Below are the mean nearest-neighbour distance and density for 7 crystals of space group Im-3. All values come from LDA calculations that I ran in VASP.

```
crystal	mean nearest-neighbour distance (Å)	density (g/cm³)
LaFe4P12	2.26	5.31
CeFe4P12	2.24	5.40
LuFe4P12	2.24	5.70
LaRu4P12	2.34	5.93
EuRu4P12	2.33	6.05
RhSb3	2.59	7.99
CeOs4P12	2.36	8.15
```

Density and mean nearest-neighbour distance broadly move together. Most crystals with a higher density also have a larger mean nearest-neighbour distance. I find that LuFe4P12 and LaFe4P12 break the tendency. LuFe4P12 has the higher density (5.70 g/cm³ to 5.31 g/cm³), while its mean nearest-neighbour distance, 2.24 Å, is smaller than that of LaFe4P12, 2.26 Å.